Table of formation energy, lattice parameter a and density: crystals of space group P6_3/mmc that contain nitrogen

For 12 crystals of space group P6_3/mmc that contain nitrogen, formation energy, lattice parameter a and density were calculated with r2SCAN+rVV10, using the unnamed code. The table gives the results.

```
crystal,formation energy (eV/atom),a (Å),density (g/cm³)
Ti2AlN,-1.337,2.9706,4.37
MgCN2,-0.809,3.2472,2.48
Cr2AlN,-0.421,2.8582,5.24
MgSc2N,-1.110,3.2236,3.00
Nb2AlN,-0.863,2.9800,6.79
V2AlN,-0.923,2.8298,5.20
V2InN,-0.745,2.9994,7.42
Zr2InN,-1.277,3.2818,7.46
BN,-1.409,2.4996,2.31
Ti2InN,-1.268,3.0599,6.57
ZnMoN2,-0.486,2.8988,8.10
Hf2InN,-1.189,3.2233,12.18
```

Sorting by density does not bring out any clear order in lattice parameter a. Mean lattice parameter a: 3.1411 Å for the 4 crystals that contain indium, 2.9385 Å for the others.